# Table of minimum direct gaps for crystals that contain copper

The minimum direct gaps of 6 crystals that contain copper were calculated with PBE+D3, using GPAW, and are collected in the table. All structures were first relaxed using PBE+D3(BJ). The mean atomic mass column is obtained from the formula, not from the calculations.

| crystal | structure | minimum direct gap (eV) | mean atomic mass (u) |
|---|---|---|---|
| CuAgI2 | P2_1/m | 1.136 | 106.30 |
| CuTe2Cl | P2_1/c | 0.593 | 88.55 |
| CuAsBr4 | C2/m | 0.252 | 76.35 |
| InCuP2Se6 | P-31c | 0.171 | 71.41 |
| CuAuO4F2 | C2 | 0.837 | 45.31 |
| CuHClF | R3m | 0.871 | 29.75 |

The mean atomic mass does not follow the minimum direct gap in any evident way in these data. The largest minimum direct gap belongs to CuAgI2 (1.136 eV) and the smallest to InCuP2Se6 (0.171 eV).